Films that contain oxygen and their calculated electron affinity and band gap

The following table gives the calculated electron affinity and band gap for each of 17 films that contain oxygen. All values were obtained with vdW-DF-C09 in SIESTA. All structures entered the calculations in the form obtained from an earlier relaxation with PBE.

```
crystal	crystal structure	film	electron affinity (eV)	band gap (eV)
TiWO5(100)	Pmn2_1	5.7 Å	5.14	1.776
TaNO(001)	P2_1/c	7.7 Å	4.92	1.825
SiGeO4(001)	P2/c	7.0 Å	4.62	2.550
Cu2O(111)	Pn-3m	10.0 Å	4.42	0.517
Mg3Si3S2O7(001)	–	7 Å, S at the surface	4.36	1.610
BaFe2P2O8(100)	P-1	8.1 Å	4.25	0.308
CrAuO2(11-20)	R-3m	6.1 Å	4.22	0.212
MgZnCdO3(11-20)	P3m1	8.4 Å	4.20	1.195
ScInO3(100)	C2/m	11.6 Å	4.19	1.892
Mg3Si3Se2O7(001)	–	7 Å, Se at the surface	4.02	0.958
ZrTiO4(001)	P2/c	10.3 Å	3.73	2.272
ZrHfO4(100)	I-4m2	6.0 Å	2.89	3.511
LaTaO4(010)	Cmc2_1	22.5 Å	2.87	3.168
BaSrHf2O6(100)	I-42m	8.8 Å	2.10	3.512
HfO2(001)	rutile	19.4 Å	1.89	3.623
Sr2ZrTiO6(100)	I4/m	5.7 Å	1.68	3.542
NaLuO2(001)	I4_1/amd	5.0 Å	1.34	3.115
```

The electron affinity and the band gap tend to move in opposite directions: where the electron affinity is larger, the band gap is mostly smaller. One exception is SiGeO4(001). Its electron affinity of 4.62 eV exceeds the 4.02 eV of Mg3Si3Se2O7(001), while its band gap, at 2.550 eV, is larger than that of Mg3Si3Se2O7(001), at 0.958 eV. If we separate the 3 crystals that contain hafnium from the rest, we find a mean electron affinity of 2.29 eV for them and of 3.85 eV for the others. With electron affinities of 4.25 eV and 4.19 eV, BaFe2P2O8(100) and ScInO3(100) are almost alike in this respect, yet the band gap is 0.308 eV for the one and 1.892 eV for the other. The electron affinity is largest for TiWO5(100), which reaches 5.14 eV, and smallest for NaLuO2(001), which has 1.34 eV.